## Computed values of lattice parameter b, lattice parameter c, formation energy and volume per atom for crystals of space group Cmcm that contain fluorine

This table presents the lattice parameter b, lattice parameter c, formation energy and volume per atom of 6 crystals of space group Cmcm that contain fluorine. The values were computed with PBE using SIESTA 5.4.2.

| crystal | b (Å) | c (Å) | formation energy (eV/atom) | volume per atom (Å³) |
|---|---|---|---|---|
| Na3ZrF8 | 14.3933 | 7.0289 | −3.16 | 15.87 |
| Na3HfF8 | 14.3758 | 7.0238 | −3.18 | 15.78 |
| Na3TiF8 | 14.0271 | 6.8731 | −3.05 | 14.65 |
| Mg3CdF8 | 13.7733 | 6.8008 | −3.27 | 12.72 |
| NaFeF3 | 10.4901 | 7.5089 | −2.39 | 12.20 |
| NaCrF3 | 10.2093 | 7.6248 | −2.53 | 12.71 |

As a rule, those crystals whose volume per atom is larger also have a lattice parameter b that is larger. An exception is NaCrF3 compared with NaFeF3. Its volume per atom is larger: 12.71 Å³ versus 12.20 Å³. Its lattice parameter b is smaller: 10.2093 Å versus 10.4901 Å. The sequence Na3TiF8 14.0271 Å, Na3ZrF8 14.3933 Å, Na3HfF8 14.3758 Å shows no steady trend in the lattice parameter b down the group. A similar volume per atom does not imply a similar lattice parameter b: Mg3CdF8 and NaCrF3 have volumes per atom of 12.72 Å³ and 12.71 Å³ but lattice parameters b of 13.7733 Å and 10.2093 Å.